**Selected crystals of three elements and their calculated transverse speed of sound and elastic constant C11**

This table gives calculated values of the transverse speed of sound and elastic constant C11 for 15 crystals of three elements. The calculations used PET-OMAD-S and were carried out in UPET 0.3.1.

| crystal | transverse speed of sound (km/s) | C11 (GPa) |
|---|---|---|
| Hg4TeSe3 (P-43m) | 1.3 | 57.1 |
| ZnHg3Te4 (P-4m2) | 1.4 | 65.3 |
| GaIn4As5 (R3m) | 2.2 | 92.7 |
| ZrZnH6 (R-3m) | 2.5 | 177.9 |
| YAlO3 (P3m1) | 2.6 | 261.4 |
| SrMgSe2 (P4/mmm) | 2.7 | 92.7 |
| MgAlSi (P4/nmm) | 2.8 | 89.3 |
| Al3Sb2P (I-4m2) | 2.9 | 109.7 |
| Ca4Sb2O (I4/mmm) | 2.9 | 102.0 |
| Sc2InN3 (P3m1) | 3.1 | 217.5 |
| Co3IrSi4 (R3) | 3.3 | 358.2 |
| Ca2ZnH6 (I4/mmm) | 3.5 | 120.9 |
| CrReO6 (P4mm) | 3.6 | 336.0 |
| InB3P4 (P-43m) | 4.3 | 202.3 |
| GaAlN2 (P4/mmm) | 5.4 | 509.5 |

The highest transverse speed of sound in the table belongs to GaAlN2, with 5.4 km/s. The lowest transverse speed of sound is that of Hg4TeSe3, with 1.3 km/s. In general, the transverse speed of sound tends to be higher where the elastic constant C11 is higher. A counterexample is provided by YAlO3 and Ca2ZnH6. With an elastic constant C11 of 261.4 GPa, YAlO3 exceeds the 120.9 GPa of Ca2ZnH6 in this respect, yet its transverse speed of sound is lower: 2.6 km/s, as opposed to 3.5 km/s for Ca2ZnH6.